Calculations with SevenNet 0.13.0 at the SevenNet-l3i5+D3(BJ) level furnish the elastic constant C44, bulk modulus and maximum zone-centre phonon frequency without LO shift of the 18 crystals of three elements collected in the following table.

```
crystal,C44 (GPa),bulk modulus (GPa),"max. phonon at Γ, no LO shift (cm⁻¹)"
Si5PbN8 (R-3m),165,232.82,904.9
Si4GeC5 (R3m),106,215.09,907.1
LuScO3 (R3m),67,161.59,602.5
Zr4HfO10 (I4/mmm),65,240.27,674.0
La5ScO9 (R3),49,87.60,592.5
NbRhGe (half-Heusler),40,180.94,206.0
TiSiC2 (P6_3mc),31,165.50,771.6
HfSiC2 (R3m),20,162.80,863.0
GaIn4Sb5 (I-4),16,41.94,195.2
MgZnSe2 (P3m1),12,53.64,289.7
Zn2Al2Se5 (P-3m1),12,37.68,455.9
Li3AgBr4 (R-3m),11,33.85,331.1
TiSiS4 (P-4m2),8,27.02,565.4
CsRbCl2 (P4/mmm),8,18.42,131.1
Li3AgF4 (R-3m),8,74.67,553.6
In2TeSe (P6_3mc),7,28.14,199.6
ZrSi4C5 (R3m),6,187.19,873.5
Sn2I3Br (P3m1),4,13.32,145.0
```

A higher bulk modulus tends to accompany a higher elastic constant C44 in this table. Compare ZrSi4C5 with GaIn4Sb5. With 187.19 GPa against 41.94 GPa, ZrSi4C5 has a higher bulk modulus, yet its elastic constant C44 of 6 GPa is lower than the 16 GPa of GaIn4Sb5. The elastic constant C44 is highest for Si5PbN8, with 165 GPa, and lowest for Sn2I3Br, with 4 GPa.